## Results for the elastic constant C13, elastic constant C11, elastic constant C12 and density of crystals that contain sulfur

For 12 crystals that contain sulfur, the elastic constant C13, elastic constant C11, elastic constant C12 and density were computed at the MACE-MPA-0 level with MACE 0.3.16. The values are given in the table.

| crystal | structure | C13 (GPa) | C11 (GPa) | C12 (GPa) | density (g/cm³) |
|---|---|---|---|---|---|
| PdS | P4_2/mmc | 94.4 | 135 | 48.4 | 5.945 |
| NaLaSO | P4/nmm | 36.8 | 116 | 31.6 | 4.361 |
| Cd3HgSeS3 | P3m1 | 32.1 | 66 | 39.6 | 5.389 |
| HfMnCu2S4 | I-42m | 63.0 | 86 | 61.8 | 4.924 |
| Zr2HfS6 | I4/mmm | 70.5 | 120 | 119.5 | 5.010 |
| ScBS3 | I-4m2 | 35.0 | 185 | 81.0 | 2.860 |
| EuSnSO2 | P4/mmm | 39.1 | 234 | 96.4 | 6.461 |
| Zn5CdSeS5 | P3m1 | 36.9 | 100 | 47.6 | 4.316 |
| YCd4SbS2O2 | P4/mmm | 31.3 | 94 | 44.9 | 5.719 |
| ZnCuTeS | R3m | 37.2 | 74 | 40.8 | 5.186 |
| Ge4TeS3 | R3m | 10.6 | 47 | 12.4 | 4.192 |
| Na2Li2SO | R-3m | 28.3 | 23 | 42.5 | 1.766 |

The elastic constant C12 tended to rise with the elastic constant C11. One deviation concerned NaLaSO and HfMnCu2S4. Although NaLaSO had the higher elastic constant C11, with 116 GPa against 86 GPa, its elastic constant C12 (31.6 GPa) was lower than that of HfMnCu2S4 (61.8 GPa).